## Work function and density of states near the Fermi level for a set of films that contain carbon

Here you find 15 films that contain carbon. For each of them, the work function and density of states near the Fermi level were calculated with r2SCAN in the unnamed code, and the table shows the results. Before these calculations, the structures had been relaxed with another method, PBEsol.

| crystal | crystal structure | film | work function (eV) | DOS within 0.2 eV of the Fermi level (states/eV per atom) |
|---|---|---|---|---|
| Ti3NbCN3(010) | Cm | 7.5 Å | 3.23 | 0.440 |
| Zr2InC(10-10) | P6_3/mmc | 11.5 Å | 3.47 | 0.530 |
| ZnAl3C3(11-20) | R3m | 6.8 Å | 4.95 | 0.411 |
| Ti2CN(001) | Pmmn | 18.1 Å | 3.82 | 0.309 |
| TiTaC(110) | Imma | 4.3 Å | 4.15 | 0.525 |
| TaNbC2(010) | C2/m | 4.7 Å | 4.01 | 0.550 |
| Hf2SiC(100) | Pmn2_1 | 8.0 Å | 4.04 | 0.495 |
| Hf2CO(10-10) | R-3m | 5.6 Å | 4.02 | 0.399 |
| ZrVC2(10-10) | R-3m | 3.6 Å | 3.20 | 0.342 |
| ZrHf4C5(100) | C2/m | 18.9 Å | 3.82 | 0.296 |
| Zr2CS(11-20) | P6_3/mmc | 5.1 Å | 3.27 | 0.415 |
| Si2GeC(11-20) | R3m | 8.5 Å | 4.64 | 0.159 |
| Nb5CN4(110) | I4/m | 19.7 Å | 3.08 | 0.373 |
| TiTaC2(11-20) | R-3m | 7.7 Å | 3.92 | 0.329 |
| TaSi3Ge2C2(11-20) | P3m1 | 8.4 Å | 4.74 | 0.272 |

If you sort the crystals by work function, the density of states near the Fermi level column shows no clear pattern.